# Distance to the site's neighbours and change in volume per atom of point defects in crystals that contain lutetium

Calculated quantities: distance to the site's neighbours and change in volume per atom. Set: 13 point defects in crystals that contain lutetium. Method: PBE. Program: GPAW.

| crystal | crystal structure | defect | mean distance to neighbours (Å) | change in volume (%) |
|---|---|---|---|---|
| LuBi | rock salt | 25% Hf | 3.076 | -3.72 |
| KLuS2 | R-3m | 25% Sr | 3.063 | -3.42 |
| LuPtBi | half-Heusler | 25% Ni | 2.822 | -2.59 |
| LuN | I4/mmm | 25% Hf, −0.8% biaxial strain in the (001) plane | 2.312 | -2.15 |
| LuNi2 | cubic Laves | 25% Sc | 2.939 | -1.78 |
| RbLuSe2 | R-3m | Ba-doped, cell of 28 atoms | 3.342 | -1.61 |
| LuAu | CsCl type | 12.5% Zr | 2.992 | -1.22 |
| LuNi2B2C | I4/mmm | 25% N | 1.341 | -0.62 |
| LuInAu2 | Heusler | Ag-doped, cell of 32 atoms | 2.983 | -0.46 |
| LuAlO3 | R3m | Sn-doped, cell of 35 atoms | 2.251 | 0.20 |
| Lu4P2S3 | P-6m2 | Ge-doped, cell of 27 atoms | 3.120 | 1.30 |
| LuFe2 | cubic Laves | 25% Cu | 2.583 | 2.45 |
| LuInCu2 | Heusler | 25% Ag | 2.922 | 4.63 |

The largest value of change in volume per atom is found for LuInCu2 with 25% Ag, the smallest for LuBi with 25% Hf. The two values are 4.63 % and -3.72 %. Distance to the site's neighbours and change in volume per atom do not follow each other in any evident way here. A close match in distance to the site's neighbours between LuBi with 25% Hf and Ge-doped Lu4P2S3 (3.076 Å, 3.120 Å) is accompanied by a clear difference in change in volume per atom (-3.72 %, 1.30 %).